### Films that contain thallium: density of states near the Fermi level and surface energy

For 9 films that contain thallium, the density of states near the Fermi level and surface energy were computed at the PBE level with VASP. The results are collected in the table.

```
crystal            crystal structure    film  DOS within 0.2 eV of the Fermi level (states/eV per atom)  surface energy (J/m²)
Al2Tl2CoAu(11-20)               R-3m   8.4 Å                                                      0.632                    0.8
YMgTl(10-10)                   P-62m   6.5 Å                                                      1.143                    1.1
InTl(11-20)                     R-3m   5.2 Å                                                      0.599                    0.3
YbTlSeS(11-20)                   R3m   6.3 Å                                                      0.633                    0.4
Tl2CO(11-20)                    P3m1   5.8 Å                                                      0.323                    0.6
KTl2Bi(110)                  Heusler   8.6 Å                                                      0.371                    0.2
TlAs(110)                zinc blende  13.5 Å                                                      0.043                    0.3
Tl2WCl6(110)                   Fm-3m  14.2 Å                                                      1.262                    0.1
TlSe(10-10)                 P6_3/mmc  17.9 Å                                                      0.487                    0.1
```

For these crystals, the surface energy cannot be judged from the density of states near the Fermi level, as no clear trend is seen.